Crystals of two elements: density of states near the Fermi level and Fermi velocity

We look at 13 crystals of two elements. Their density of states near the Fermi level and Fermi velocity were calculated with WC. The code was GPAW 26.7.0. These calculations start from structures relaxed with PBE. The mean atomic mass does not depend on the method. It follows from the formula.

\begin{tabular}{lrrr}
\hline
crystal & DOS within 0.2 eV of the Fermi level (states/eV per atom) & mean Fermi velocity (×10⁵ m/s) & mean atomic mass (u) \\
\hline
PdPt (P4/mmm) & 1.918 & 3.21 & 150.8 \\
Li3In (Fm-3m) & 0.406 & 8.32 & 33.9 \\
CoPt (CsCl type) & 1.686 & 2.42 & 127.0 \\
Fe3Ni (Cu3Au type) & 1.340 & 2.48 & 56.6 \\
MoN (NiAs type) & 0.480 & 6.79 & 55.0 \\
In2Pt (antifluorite) & 0.395 & 10.99 & 141.6 \\
CoSi2 (fluorite) & 0.350 & 7.35 & 38.4 \\
PbBi (R-3m) & 0.559 & 11.43 & 208.1 \\
ZrSi (Cmcm) & 0.274 & 4.73 & 59.7 \\
AgIr (WC type) & 1.256 & 3.08 & 150.0 \\
FeNi (R-3m) & 0.917 & 3.47 & 57.3 \\
GaSn (CsCl type) & 0.479 & 13.60 & 94.2 \\
TaSi (I4\_1md) & 0.831 & 2.45 & 104.5 \\
\hline
\end{tabular}

Fermi velocity and density of states near the Fermi level tend to move in opposite directions. Where the Fermi velocity is higher, the density of states near the Fermi level is usually lower. PbBi and ZrSi are one exception. The Fermi velocity of PbBi is higher (11.43 ×10⁵ m/s against 4.73 ×10⁵ m/s). But its density of states near the Fermi level is higher (0.559 states/eV per atom against 0.274 states/eV per atom). Compare CoPt and TaSi. The Fermi velocity is almost equal (2.42 ×10⁵ m/s, 2.45 ×10⁵ m/s). The density of states near the Fermi level is not (1.686 states/eV per atom, 0.831 states/eV per atom). The density of states near the Fermi level ranges from 0.274 states/eV per atom for ZrSi to 1.918 states/eV per atom for PdPt. The mean density of states near the Fermi level is 1.333 states/eV per atom for the 3 crystals that contain platinum, and 0.689 states/eV per atom for the others.